## Calculated formation energy and mean nearest-neighbour distance of crystals that contain chromium

The formation energy and mean nearest-neighbour distance of 10 crystals that contain chromium were calculated with PW91 in SIESTA and are tabulated below.

| crystal | structure | formation energy (eV/atom) | mean nearest-neighbour distance (Å) |
|---|---|---|---|
| LiCr4SbO8 | I-4m2 | -2.001 | 2.02 |
| TaCrN2 | Imm2 | -1.034 | 2.12 |
| Cr2MoO9 | Cmmm | -1.657 | 1.82 |
| CrSi2 | P6_422 | -0.277 | 2.48 |
| TaCrN2 | P-6 | -0.905 | 2.04 |
| Cr2TeSe | P-3m1 | -0.287 | 2.78 |
| Cr7W | P2/m | 0.114 | 2.46 |
| LiCr4AsO8 | I-4m2 | -1.989 | 2.00 |
| LiCr4BiO8 | I-4m2 | -2.009 | 2.04 |
| CrSi2 | fluorite | 0.207 | 2.48 |

CrSi2 (fluorite) has the highest formation energy in the table, at 0.207 eV/atom, and LiCr4BiO8 the lowest, at -2.009 eV/atom. Crystals with a larger mean nearest-neighbour distance generally have a higher formation energy. The tendency does not hold for LiCr4BiO8 and Cr2MoO9: the mean nearest-neighbour distance of LiCr4BiO8 is larger (2.04 Å against 1.82 Å), while its formation energy is lower (-2.009 eV/atom against -1.657 eV/atom). Along LiCr4AsO8 -1.989 eV/atom, LiCr4SbO8 -2.001 eV/atom, LiCr4BiO8 -2.009 eV/atom, with one element descending its group, the formation energy drops at every step. The mean nearest-neighbour distance of LiCr4SbO8 (2.02 Å) is close to that of TaCrN2 (P-6) (2.04 Å), while the formation energy is -2.001 eV/atom and -0.905 eV/atom respectively. For the 4 crystals that contain oxygen, the mean formation energy is -1.914 eV/atom, against -0.364 eV/atom for the others.